Using the unnamed code with PBEsol, we calculated the defect formation energy, outward shift of the neighbours and maximum shift of a host atom of 11 point defects in crystals that contain titanium. The results are tabulated here.

| crystal | crystal structure | defect | defect formation energy (eV) | mean outward shift of neighbours (Å) | max. shift of a host atom (Å) |
|---|---|---|---|---|---|
| Ti2SiGe | Pm | Ti vacancy (site 6 of 8), cell of 31 atoms | 1.84 | -0.04 | 0.1 |
| Ti3NbSi4 | Pmmm | Ti vacancy (next to 8 Si and 4 Ti), cell of 31 atoms | 1.87 | -0.05 | 0.1 |
| Ti4Al2WC3 | R3m | Ti vacancy (site 3 of 4), cell of 39 atoms | 5.84 | 0.07 | 0.1 |
| TiS3 | – | S vacancy (3-fold site), sheet, cell of 31 atoms | 0.48 | -0.99 | 1.0 |
| ZrTiSi2 | Pmc2_1 | Ti-on-Zr antisite, cell of 32 atoms | 0.33 | -0.05 | 0.1 |
| TiCdNi | P-62m | Ti vacancy, cell of 26 atoms | 2.05 | -0.01 | 0.1 |
| Ti4Al5Ag | P4/mmm | Al vacancy (site 1 of 3), cell of 39 atoms | 2.77 | -0.01 | 0.1 |
| Ti6CN5 | C2/m | Ti vacancy (next to 2 C and 4 N), cell of 23 atoms | 5.10 | 0.06 | 0.1 |
| HfTi4N5 | R-3m | N vacancy (site 1 of 3), cell of 39 atoms | 3.05 | 0.04 | 0.1 |
| Ti3NbO8 | Cmmm | Ti vacancy (site 2 of 2), cell of 23 atoms | 9.40 | 0.14 | 0.2 |
| Ti7NbN8 | C2/m | N vacancy (site 3 of 4), cell of 31 atoms | 2.59 | 0.06 | 0.1 |

Outward shifts of the neighbours range from -0.99 Å for the S vacancy in TiS3 to 0.14 Å for the Ti vacancy in Ti3NbO8. A higher defect formation energy mostly goes with a larger outward shift of the neighbours, though not in every case. An exception is the N vacancy in HfTi4N5, whose defect formation energy of 3.05 eV exceeds that of the N vacancy in Ti7NbN8 (2.59 eV), yet whose outward shift of the neighbours (0.04 Å) is smaller than that of the N vacancy in Ti7NbN8 (0.06 Å). Defect energies are for neutral defects, with atoms exchanged with the pure elements.